**Work function and density of states near the Fermi level of films that contain silicon**

This brief covers 14 films that contain silicon. Their work function and density of states near the Fermi level were calculated with PBE, run in VASP. All structures were relaxed with PBEsol before these calculations.

| crystal | crystal structure | film | work function (eV) | DOS within 0.2 eV of the Fermi level (states/eV per atom) |
|---|---|---|---|---|
| Zr6SiCN2(0001) | – | 10 Å, Si at the surface | 5.1 | 0.82 |
| NiIrSi2(110) | Pmm2 | 4.5 Å | 5.0 | 0.55 |
| PtIrSi2(010) | P2_1/m | 5.3 Å | 4.8 | 0.43 |
| TiPdSi2(010) | Pmc2_1 | 14.3 Å | 4.7 | 0.59 |
| HfNi2Si2(100) | I4/mmm | 5.6 Å | 4.6 | 0.75 |
| Ta10Si2C3S5(11-20) | – | 8 Å, Si at the surface | 4.6 | 0.52 |
| Ni2SiGe(001) | P2_1 | 13.8 Å | 4.5 | 0.43 |
| NbInSi2(11-20) | R3m | 6.9 Å | 4.5 | 0.49 |
| SnGeSiC(11-20) | R3m | 9.3 Å | 4.5 | 0.26 |
| MnSi(001) | P2_13 | 4.5 Å | 4.4 | 0.63 |
| TaSi2(0001) | P6_422 | 4.4 Å | 4.3 | 0.60 |
| TiSi2(100) | Fddd | 7.1 Å | 3.9 | 0.64 |
| CaSi(001) | Cmcm | 7.7 Å | 3.5 | 0.48 |
| Zr2Si(101) | I4/mcm | 10.3 Å | 3.3 | 0.78 |

The density of states near the Fermi level does not follow the work function in any clear way here.